## Calculated density of states near the Fermi level and energy above the bulk of sheets that contain mercury

I ran PBE+D3(BJ) calculations in VASP 6.6.1 for 7 sheets that contain mercury. The table gives the resulting density of states near the Fermi level and energy above the bulk for each of them.

\begin{tabular}{lrrr}
\hline
crystal & form & DOS within 0.2 eV of the Fermi level (states/eV per atom) & energy above the bulk (J/m²) \\
\hline
Hg2AsI & single layer & 0.07 & 0.29 \\
Hg2PBr & single layer & 0.12 & 0.31 \\
Hg2PI & 3 layers & 0.07 & 0.32 \\
HgSnTeSe & 2 layers & 0.16 & 0.36 \\
HgSnSe3 & single layer & 0.37 & 0.41 \\
HgSiSeC & 2 layers & 0.36 & 0.44 \\
HgPBr & 3 layers & 0.15 & 0.44 \\
\hline
\end{tabular}

I split the table into the 3 crystals that contain selenium and the remaining ones. Their mean energies above the bulk are 0.40 J/m² and 0.34 J/m². Crystals with a higher energy above the bulk mostly have a higher density of states near the Fermi level as well. Compare HgPBr with HgSnSe3: with energy above the bulk values of 0.44 J/m² and 0.41 J/m², the energy above the bulk of HgPBr is higher. Its density of states near the Fermi level, however, is lower, at 0.15 states/eV per atom against 0.37 states/eV per atom.